Formation energy, density and mean nearest-neighbour distance of crystals of space group Ima2

For 15 crystals of space group Ima2 I have computed the formation energy, density and mean nearest-neighbour distance with MACE-MPA-0, using MACE. The results are collected in the table below. Note that only the mean atomic mass is not calculated here: it is determined by the formula.

| crystal | formation energy (eV/atom) | mean atomic mass (u) | density (g/cm³) | mean nearest-neighbour distance (Å) |
|---|---|---|---|---|
| SnSiO4 | -2.1638 | 35.1 | 2.432 | 1.7337 |
| HfSiO4 | -3.1462 | 45.1 | 2.936 | 1.7343 |
| Al2SbP | -0.3227 | 51.7 | 3.470 | 2.4562 |
| Cs2SiAsP | -0.4822 | 80.0 | 3.865 | 2.8063 |
| MgZnO2 | -2.1632 | 30.4 | 4.113 | 1.9903 |
| MgSnN2 | -0.0149 | 42.8 | 4.149 | 2.0387 |
| Zn2GeSnO6 | -1.6017 | 41.8 | 4.208 | 1.8668 |
| CdZnS2 | -0.7074 | 60.5 | 4.348 | 2.4125 |
| MgSnSb2 | -0.0450 | 96.6 | 5.770 | 2.9924 |
| GaTlAsP | -0.0836 | 95.0 | 6.151 | 2.4891 |
| TiCoMo | -0.1803 | 67.6 | 7.954 | 2.4794 |
| TiTaSi | -0.6220 | 85.6 | 8.975 | 2.5978 |
| CoPdB | -0.0750 | 58.7 | 9.430 | 2.1637 |
| Ta2NbN3 | -1.0164 | 82.8 | 12.100 | 2.0643 |
| CoPtB | -0.1357 | 88.3 | 13.866 | 2.1597 |

The mean nearest-neighbour distance ranges from 1.7337 Å for SnSiO4 to 2.9924 Å for MgSnSb2. There is a tendency, though not a strict one, for the mean nearest-neighbour distance to increase with the mean atomic mass.

Consider Ta2NbN3 and Al2SbP. The mean atomic mass is 82.8 u for Ta2NbN3 and 51.7 u for Al2SbP, so Ta2NbN3 has the higher mean atomic mass. Its mean nearest-neighbour distance, however, is smaller: 2.0643 Å, as against 2.4562 Å. I find another exception in CoPtB and TiCoMo. With a mean atomic mass of 88.3 u, CoPtB exceeds TiCoMo (67.6 u), but the mean nearest-neighbour distance of CoPtB, 2.1597 Å, is smaller than the 2.4794 Å found for TiCoMo. Some of these crystals exist only on paper, and calculations of this kind cannot settle whether all of them can be made.